## Exercise: comparing distance to the site's neighbours, gap between filled and empty levels and change in volume per atom across point defects in crystals that contain oxygen

In this exercise we look at 10 point defects in crystals that contain oxygen. For each one, the distance to the site's neighbours, gap between filled and empty levels and change in volume per atom were calculated with HSE06, using the unnamed plane-wave code.

```json
[
  {"crystal": "Sc2O3", "crystal structure": "C2/m", "defect": "La-doped, cell of 30 atoms", "mean distance to neighbours (Å)": 2.377, "gap between filled and empty levels (eV)": 5.34, "change in volume (%)": 4.43},
  {"crystal": "ZrO2", "crystal structure": "Pca2_1", "defect": "Ti-doped, cell of 48 atoms", "mean distance to neighbours (Å)": 2.114, "gap between filled and empty levels (eV)": 4.85, "change in volume (%)": -0.34},
  {"crystal": "Cd5S4O", "crystal structure": "I-4m2", "defect": "Te-doped, cell of 30 atoms", "mean distance to neighbours (Å)": 2.762, "gap between filled and empty levels (eV)": 1.52, "change in volume (%)": 2.22},
  {"crystal": "Ba2In2O5", "crystal structure": "Ima2", "defect": "P-doped, cell of 36 atoms", "mean distance to neighbours (Å)": 2.464, "gap between filled and empty levels (eV)": 1.47, "change in volume (%)": 4.03},
  {"crystal": "Bi2SeO2", "crystal structure": "I4/mmm", "defect": "10% Ga", "mean distance to neighbours (Å)": 1.891, "gap between filled and empty levels (eV)": 1.33, "change in volume (%)": -0.13},
  {"crystal": "SrWO4", "crystal structure": "I4_1/a", "defect": "25% Lu", "mean distance to neighbours (Å)": 2.392, "gap between filled and empty levels (eV)": 1.12, "change in volume (%)": -6.19},
  {"crystal": "Ta2O5", "crystal structure": "Cmmm", "defect": "Pd-doped, cell of 28 atoms", "mean distance to neighbours (Å)": 1.946, "gap between filled and empty levels (eV)": 0.74, "change in volume (%)": -0.73},
  {"crystal": "BaNiO2", "crystal structure": "Cmcm", "defect": "12.5% Al", "mean distance to neighbours (Å)": 1.837, "gap between filled and empty levels (eV)": 0.03, "change in volume (%)": 0.33},
  {"crystal": "LaVO4", "crystal structure": "I4_1/amd", "defect": "Ti-doped, cell of 36 atoms", "mean distance to neighbours (Å)": 1.803, "gap between filled and empty levels (eV)": 0.00, "change in volume (%)": 0.82},
  {"crystal": "LiTaO3", "crystal structure": "R3c", "defect": "Ni-doped, cell of 40 atoms", "mean distance to neighbours (Å)": 1.893, "gap between filled and empty levels (eV)": 0.00, "change in volume (%)": -1.85}
]
```

There is a clear tendency here: where the gap between filled and empty levels is larger, the distance to the site's neighbours is usually larger too. A departure from this is found for La-doped Sc2O3 and Te-doped Cd5S4O. Although the gap between filled and empty levels of La-doped Sc2O3 is larger (5.34 eV versus 1.52 eV), its distance to the site's neighbours is smaller (2.377 Å versus 2.762 Å).